The table lists volume per atom, maximum zone-centre phonon frequency without LO shift, minimum optical phonon frequency and shear modulus for 10 crystals that contain zinc. All values were obtained from PET-OMat-S calculations in UPET 0.3.1.

<table>
<tr><th>crystal</th><th>structure</th><th>volume per atom (Å³)</th><th>max. phonon at Γ, no LO shift (cm⁻¹)</th><th>min. optical phonon at Γ (cm⁻¹)</th><th>shear modulus (GPa)</th></tr>
<tr><td>Zn4SnS5</td><td>R3m</td><td>21.46</td><td>342.83</td><td>37.1</td><td>29.1</td></tr>
<tr><td>ZnCoSiO4</td><td>Imma</td><td>10.15</td><td>718.79</td><td>94.8</td><td>69.4</td></tr>
<tr><td>Li4ZnIn2Co</td><td>R3m</td><td>15.95</td><td>374.22</td><td>64.2</td><td>25.2</td></tr>
<tr><td>ZnSiN2</td><td>R3m</td><td>10.76</td><td>983.63</td><td>175.5</td><td>91.0</td></tr>
<tr><td>ZnFeCo4S8</td><td>F-43m</td><td>15.62</td><td>390.84</td><td>133.4</td><td>47.8</td></tr>
<tr><td>Zn2NiPt</td><td>Pmmm</td><td>13.39</td><td>219.58</td><td>111.0</td><td>62.2</td></tr>
<tr><td>Y2Zn4CoPb4</td><td>Pmm2</td><td>22.37</td><td>186.60</td><td>30.8</td><td>23.7</td></tr>
<tr><td>ZnSiAsP</td><td>Cc</td><td>20.70</td><td>460.95</td><td>89.0</td><td>48.6</td></tr>
<tr><td>ZnAl6SiN8</td><td>Pm</td><td>10.63</td><td>851.24</td><td>165.6</td><td>119.9</td></tr>
<tr><td>ScZn2</td><td>I4_1/amd</td><td>17.29</td><td>254.71</td><td>63.9</td><td>22.4</td></tr>
</table>

A higher shear modulus mostly goes with a higher minimum optical phonon frequency, though not in every case. An exception is ZnCoSiO4, whose shear modulus of 69.4 GPa exceeds that of ZnFeCo4S8 (47.8 GPa), yet whose minimum optical phonon frequency (94.8 cm⁻¹) is lower than that of ZnFeCo4S8 (133.4 cm⁻¹). As with any such calculation, the results leave open whether all of these crystals can be made. Several exist only on paper.